Data set: crystals of space group Pm that contain nitrogen and their Poisson's ratio, transverse speed of sound and lattice parameter b

We consider 18 crystals of space group Pm that contain nitrogen. For each of them, Poisson's ratio, transverse speed of sound and lattice parameter b were calculated with MACE-MPA-0, using MACE 0.3.16.

| crystal | Poisson's ratio | transverse speed of sound (km/s) | b (Å) |
|---|---|---|---|
| YSc4InN6 | 0.207 | 4.9 | 3.272 |
| Y3Sc4InN8 | 0.210 | 4.9 | 3.327 |
| ZrHfTi4N6 | 0.269 | 4.4 | 3.098 |
| Ti2V2CN | 0.314 | 4.4 | 3.027 |
| YSc4In3N8 | 0.237 | 4.2 | 3.291 |
| HfSi5N8 | 0.337 | 4.1 | 3.007 |
| ScAl2InN4 | 0.298 | 4.0 | 3.308 |
| Ti2Nb2CN | 0.317 | 3.7 | 3.056 |
| AlGaPN | 0.279 | 3.7 | 3.500 |
| Zr3Nb2Cr3N8 | 0.315 | 3.6 | 3.142 |
| Zr2HfMoC2N2 | 0.300 | 3.6 | 3.158 |
| Si3Ge2PbN8 | 0.329 | 3.2 | 3.077 |
| Ti2Ta2CN | 0.315 | 3.0 | 3.058 |
| TiRuWN3 | 0.340 | 2.7 | 2.843 |
| Al2Ga2SbN3 | 0.274 | 2.7 | 3.206 |
| Ta2NbCN2 | 0.361 | 2.7 | 2.991 |
| Ta2VCN2 | 0.357 | 2.4 | 2.898 |
| Hf5GeN8 | 0.308 | 2.3 | 3.559 |

Of all the crystals, Hf5GeN8 has the largest lattice parameter b, with 3.559 Å. At the other end stands TiRuWN3, with 2.843 Å. Compare any two crystals in the table. In most cases, the one with the larger lattice parameter b has the lower Poisson's ratio. Hf5GeN8 and YSc4InN6 run against this tendency. Although Hf5GeN8 has the larger lattice parameter b (3.559 Å, compared with 3.272 Å for YSc4InN6), its Poisson's ratio of 0.308 is higher than the 0.207 of YSc4InN6. The lattice parameter b hardly separates Y3Sc4InN8 from ScAl2InN4: 3.327 Å against 3.308 Å. The Poisson's ratio separates them clearly: 0.210 against 0.298. The mean lattice parameter b depends on the group. It is 3.338 Å for the 3 crystals that contain aluminium. It is 3.120 Å for those that do not. Take Ti2V2CN 3.027 Å, Ti2Nb2CN 3.056 Å, Ti2Ta2CN 3.058 Å. From one member to the next, a single element is replaced by the one below it in its group. Each step increases the lattice parameter b.